# Calculated density of states near the Fermi level, density and volume per atom of crystals that contain titanium

Using the unnamed code, we computed the density of states near the Fermi level, density and volume per atom of 10 crystals that contain titanium at the PBEsol level. The results are listed in the table. The column for the mean atomic mass contains values derived from the chemical formulae, not from the calculations.

| crystal | structure | DOS within 0.2 eV of the Fermi level (states/eV per atom) | density (g/cm³) | mean atomic mass (u) | volume per atom (Å³) |
|---|---|---|---|---|---|
| Li2TiAl | Heusler | 0.573 | 2.546 | 22.2 | 14.47 |
| Ti3C2 | R-3m | 0.484 | 4.727 | 33.5 | 11.78 |
| TiAl | C2/m | 0.663 | 3.916 | 37.4 | 15.87 |
| Ti4V2CN | P-3m1 | 1.137 | 5.232 | 39.9 | 12.67 |
| TiMo2Si6 | C222 | 0.388 | 5.623 | 45.4 | 13.40 |
| YTi2N | P6_3/mmc | 1.074 | 5.156 | 49.7 | 15.99 |
| TiWCO | R3m | 0.243 | 10.421 | 64.9 | 10.35 |
| TiAlMo2 | P4/mmm | 0.702 | 7.209 | 66.7 | 15.36 |
| TiSe2 | P4_2/nmc | 0.460 | 5.535 | 68.6 | 20.58 |
| Ti3Cu2W | P4/mmm | 1.169 | 8.631 | 75.8 | 14.58 |

For the majority of entries, a crystal whose density is higher than that of another also has a higher mean atomic mass. For TiWCO and TiSe2 the trend is reversed: TiWCO has the higher density of the two (10.421 g/cm³ against 5.535 g/cm³), while its mean atomic mass is lower (64.9 u against 68.6 u). The comparison between TiSe2 and TiWCO is settled by the space each atom occupies. With a volume per atom of 20.58 Å³ against 10.35 Å³, the atoms of TiSe2 are spread more widely, so that TiSe2 is the less dense crystal even though its atoms are heavier, since density is mean atomic mass over volume per atom. TiMo2Si6 and TiSe2 have nearly the same density (5.623 g/cm³ and 5.535 g/cm³) but clearly different values of the mean atomic mass (45.4 u and 68.6 u).